## Films that contain copper: work function, density of states near the Fermi level and mean nearest-neighbour distance

The table below lists the work function, density of states near the Fermi level and mean nearest-neighbour distance of 19 films that contain copper, all calculated with LDA in VASP.

| crystal | crystal structure | film | work function (eV) | DOS within 0.2 eV of the Fermi level (states/eV per atom) | mean nearest-neighbour distance (Å) |
|---|---|---|---|---|---|
| Al5Cu(001) | – | 13 Å, Al at the surface | 4.311 | 0.384 | 2.64 |
| CuAuSn2(010) | Pnnm | 7.2 Å | 4.545 | 0.523 | 2.62 |
| CuPtSn2(10-10) | P-3m1 | 7.1 Å | 4.473 | 0.443 | 2.59 |
| Al2CuAg(110) | – | 8 Å, Ag at the surface | 4.562 | 0.373 | 2.59 |
| Cu3Sn(100) | Pmmn | 6.3 Å | 4.875 | 0.362 | 2.57 |
| Al5Cu2(010) | P-1 | 17.0 Å | 4.356 | 0.411 | 2.55 |
| CuSn(10-10) | NiAs type | 10.6 Å | 4.606 | 0.468 | 2.54 |
| InCoCuAu(110) | F-43m | 4.3 Å | 4.784 | 1.133 | 2.54 |
| Ti3AlCu2(010) | Pmmn | 4.2 Å | 4.187 | 1.210 | 2.53 |
| InNiCu(11-20) | P3m1 | 4.2 Å | 4.731 | 0.689 | 2.49 |
| Al2Cu(100) | I4/mcm | 11.9 Å | 4.557 | 0.405 | 2.47 |
| ZnCu(11-20) | R-3m | 5.2 Å | 4.615 | 0.334 | 2.44 |
| ZnCu3(11-20) | R-3m | 6.4 Å | 4.715 | 0.370 | 2.43 |
| Al2CoCu(110) | P4/mmm | 6.0 Å | 4.937 | 0.554 | 2.42 |
| NiCu4(100) | C2/m | 7.1 Å | 4.970 | 0.513 | 2.42 |
| NiCu(001) | C2/m | 8.4 Å | 5.012 | 1.222 | 2.40 |
| Be3Cu(001) | C2/m | 19.3 Å | 4.633 | 0.153 | 2.18 |
| CuS(001) | Cmcm | 13.2 Å | 4.001 | 0.203 | 2.17 |
| Cd3CuO4(110) | – | 14 Å, Cu at the surface | 5.957 | 0.343 | 2.05 |

Knowing the density of states near the Fermi level of a crystal here tells us little about its mean nearest-neighbour distance.